# Maximum atomic spin moment, density of states near the Fermi level and formation energy in a set of crystals that contain nickel

Using VASP with PBEsol, we calculated the maximum atomic spin moment, density of states near the Fermi level and formation energy for 13 crystals that contain nickel. The table shows what came out. Calculations of this kind do not show whether all of these crystals can actually be made, and some of them exist only on paper.

```
crystal     structure  max. spin moment of an atom (μB)  DOS within 0.2 eV of the Fermi level (states/eV per atom)  formation energy (eV/atom)
Ni3Cu4           C2/m                              0.09                                                       0.81                      0.0217
CoNiBi2O6        P4mm                              0.72                                                       0.49                     −1.0674
Ni6PdPt        P4/mmm                              0.73                                                       1.61                     −0.0179
Co2NiRu3         Cmmm                              0.82                                                       1.25                      0.1599
Al4Co4NiRu     P4/mmm                              0.94                                                       0.75                     −0.4416
Co3Ni2           C2/m                              1.64                                                       0.98                      0.0002
MnNiB2P2           Pm                              1.65                                                       0.40                     −0.1032
VCo4Ni5        P4/mmm                              1.74                                                       1.39                      0.0835
Co2Ni3Pd         P3m1                              1.76                                                       1.22                      0.0685
Ca2FeNiO6      P4/mmm                              2.52                                                       0.49                     −1.8557
Fe5Ni4Pt       P4/mmm                              2.62                                                       0.66                     −0.0508
FeCoNi2          Pmma                              2.69                                                       0.71                     −0.0551
GdAl3Ni          I4mm                              6.83                                                       0.50                     −0.5549
```

On the whole, the formation energy goes up with the density of states near the Fermi level: where the density of states near the Fermi level is higher, the formation energy tends to be higher too. Ni6PdPt and Co2Ni3Pd go against this. Although Ni6PdPt has the higher density of states near the Fermi level of the two, 1.61 states/eV per atom against 1.22 states/eV per atom, its formation energy is lower, −0.0179 eV/atom against 0.0685 eV/atom. Of the crystals in the table, Ni6PdPt has the highest density of states near the Fermi level, at 1.61 states/eV per atom, and MnNiB2P2 has the lowest density of states near the Fermi level, at 0.40 states/eV per atom.